## Summary of minimum direct gap and volume per atom for crystals that contain indium

We calculated the minimum direct gap and volume per atom of 15 crystals that contain indium with PBE+D3, using Quantum ESPRESSO 7.5, and the results are given below. The mean atomic mass was derived from the formula rather than computed.

\begin{tabular}{lrrrr}
\hline
crystal & structure & minimum direct gap (eV) & volume per atom (Å³) & mean atomic mass (u) \\
\hline
MgIn2O4 & spinel & 1.9 & 12.992 & 45 \\
AlInP2 & R3m & 1.5 & 23.081 & 51 \\
AlInP2 & P3m1 & 1.4 & 23.112 & 51 \\
ZnIn2O4 & spinel & 1.3 & 12.940 & 51 \\
AlGaInP3 & P3m1 & 1.1 & 22.206 & 51 \\
In2CdO4 & spinel & 1.0 & 14.167 & 58 \\
RbCaInP2 & P-4m2 & 1.0 & 33.548 & 60 \\
InAlN2 & P3m1 & 0.9 & 13.011 & 42 \\
GaInS2 & R3m & 0.9 & 24.145 & 62 \\
GaIn2P3 & Imm2 & 0.8 & 23.915 & 65 \\
InBN2 & P-4m2 & 0.7 & 10.021 & 38 \\
InP & zinc blende & 0.5 & 25.983 & 73 \\
In4Se3S & P3m1 & 0.3 & 28.977 & 91 \\
GaInSe2 & R3m & 0.3 & 27.303 & 86 \\
InTe & P6\_3/mmc & 0.2 & 36.406 & 121 \\
\hline
\end{tabular}

InTe had the largest volume per atom, 36.406 Å³, and InBN2 the smallest, 10.021 Å³. Crystals with a higher mean atomic mass mostly had a larger volume per atom as well. A counterexample was InP compared with RbCaInP2. Its mean atomic mass of 73 u exceeded the 60 u of RbCaInP2, but its volume per atom of 25.983 Å³ was smaller than the 33.548 Å³ of RbCaInP2. A further exception appeared when In2CdO4 was compared with AlInP2 (P3m1). Despite the higher mean atomic mass of In2CdO4 (58 u, against 51 u for AlInP2 (P3m1)), the volume per atom of In2CdO4 came out smaller: 14.167 Å³ for In2CdO4 and 23.112 Å³ for AlInP2 (P3m1). The mean volume per atom was 13.366 Å³ for the 3 crystals that contain oxygen, against 24.309 Å³ for the rest.